**Computed longitudinal speed of sound, formation energy and volume per atom for a set of crystals of four elements**

Below are 17 crystals of four elements. For each one, UPET calculations at the PET-MAD-S 1.6 level give the longitudinal speed of sound, formation energy and volume per atom shown.

```
crystal,structure,longitudinal speed of sound (km/s),formation energy (eV/atom),volume per atom (Å³)
Y2GaBSb4,Pm,4.19,-0.421,27.300
GaIn5BiP5,Pmm2,4.25,-0.297,26.498
MgCdHgS3,P3m1,4.01,-0.904,24.743
AlGa3InAs5,Imm2,4.72,-0.452,23.920
ZrHfTa2Si2,Fmm2,4.98,-0.708,17.306
Ga2InBi2As,I-4m2,3.34,-0.108,30.776
Zr2Hf2CN2,P2,6.09,-1.506,13.876
Cd2Ge2As3P,C2,4.42,-0.150,24.524
Ga4CdSb4Se,R3m,3.87,-0.331,28.923
ZrHf2TiSi4,Pm,5.84,-0.861,16.626
Li2AlGaTe4,I-4,3.32,-0.819,30.001
Ca3Ag3SbP2,P-6,4.54,-0.824,21.540
Al3GaSbAs3,R3m,5.12,-0.462,24.459
Zn3Hg2PbSe6,Cm,2.60,-0.567,26.774
TaNb3As2P2,Pmm2,5.91,-0.903,16.726
Hf2NbC2N,P3m1,6.30,-1.238,11.851
LiTa2InN4,I-4m2,6.29,-0.785,10.623
```

Hf2NbC2N has the highest longitudinal speed of sound in the table, 6.30 km/s, and Zn3Hg2PbSe6 has the lowest, 2.60 km/s. As the volume per atom rises, the longitudinal speed of sound tends to fall. Ga2InBi2As and Zn3Hg2PbSe6 go against the tendency. The volume per atom of Ga2InBi2As is larger (30.776 Å³, compared with 26.774 Å³), and still its longitudinal speed of sound is higher: 3.34 km/s compared with 2.60 km/s. If you average the longitudinal speed of sound over the 3 crystals that contain nitrogen, you get 6.23 km/s. For the remaining crystals you get 4.37 km/s.